Calculations with PBEsol in VASP provide the density of states near the Fermi level and defect formation energy of 13 nickel vacancies, which are given in the table below.

```
crystal      crystal structure                                                                  defect  DOS within 0.4 eV of the Fermi level (states/eV per atom)  defect formation energy (eV)
NiCuPt            half-Heusler                                            Ni vacancy, cell of 23 atoms                                                      1.301                          0.84
MnFeCoNi5               P4/mmm        Ni vacancy (next to 2 Co, 2 Fe, 2 Mn and 6 Ni), cell of 31 atoms                                                      0.967                          2.11
Ti3CoNi4Si4                 Pm                              Ni vacancy (site 2 of 4), cell of 23 atoms                                                      0.798                          2.43
NiS2                      Pa-3                                            Ni vacancy, cell of 23 atoms                                                      0.672                          1.06
NiTe                 NiAs type  Ni vacancy, +0.5% biaxial strain in the (0001) plane, cell of 31 atoms                                                      0.614                         -0.32
Ni3S4                    Fd-3m                              Ni vacancy (6-fold site), cell of 27 atoms                                                      0.589                          2.43
Ti6Ga16Ni7               Fm-3m                              Ni vacancy (site 1 of 2), cell of 28 atoms                                                      0.504                          0.97
CoNiB2                    Amm2                                            Ni vacancy, cell of 23 atoms                                                      0.500                          2.05
Al4Ni                     I4/m                                            Ni vacancy, cell of 29 atoms                                                      0.410                          1.78
TiNiSi4                   R-3m                                            Ni vacancy, cell of 23 atoms                                                      0.392                          2.16
Zn2NiCu                   Pmmm                                            Ni vacancy, cell of 31 atoms                                                      0.381                          1.11
NiIr2Si6                I4/mmm                                            Ni vacancy, cell of 35 atoms                                                      0.288                          2.68
NiRhAs                  P4/nmm                                            Ni vacancy, cell of 23 atoms                                                      0.265                          0.49
```

In this table, the density of states near the Fermi level and the defect formation energy show no clear relation. The density of states near the Fermi level is highest for the Ni vacancy in NiCuPt, at 1.301 states/eV per atom, and lowest for the Ni vacancy in NiRhAs, at 0.265 states/eV per atom. All defects considered are neutral. Their energies are given for atoms exchanged with the pure elements.